**Calculated density of states at the Fermi level and maximum atomic spin moment of crystals that contain manganese**

Calculations with PBEsol in VASP 6.6.1 yielded the density of states at the Fermi level and maximum atomic spin moment of 6 crystals that contain manganese, which are listed below. The crystal structures had previously been relaxed with PBE. Only the mean atomic mass is taken directly from the formula rather than from the calculations.

<table>
<tr><th>crystal</th><th>DOS at the Fermi level (states/eV per atom)</th><th>max. spin moment of an atom (μB)</th><th>mean atomic mass (u)</th></tr>
<tr><td>MnS (NiAs type)</td><td>0.04</td><td>3.89</td><td>43.50</td></tr>
<tr><td>Mn2NiSn (Ama2)</td><td>0.83</td><td>2.77</td><td>71.82</td></tr>
<tr><td>BaCaMn2O6 (P4/mmm)</td><td>0.26</td><td>2.65</td><td>38.33</td></tr>
<tr><td>Mn5Al2Ga3 (C2/m)</td><td>0.50</td><td>2.50</td><td>53.78</td></tr>
<tr><td>MnW (R-3m)</td><td>1.17</td><td>1.57</td><td>119.39</td></tr>
<tr><td>MnW (Cmmm)</td><td>0.84</td><td>1.57</td><td>119.39</td></tr>
</table>

For most of the crystals, a higher density of states at the Fermi level goes together with a smaller maximum atomic spin moment. One departure from the trend involves Mn2NiSn and BaCaMn2O6: Mn2NiSn has the higher density of states at the Fermi level of the two (0.83 states/eV per atom versus 0.26 states/eV per atom) but the larger maximum atomic spin moment (2.77 μB versus 2.65 μB). Comparable values of the density of states at the Fermi level (0.83 states/eV per atom for Mn2NiSn, 0.84 states/eV per atom for MnW (Cmmm)) are accompanied by distinctly different values of the maximum atomic spin moment (2.77 μB and 1.57 μB).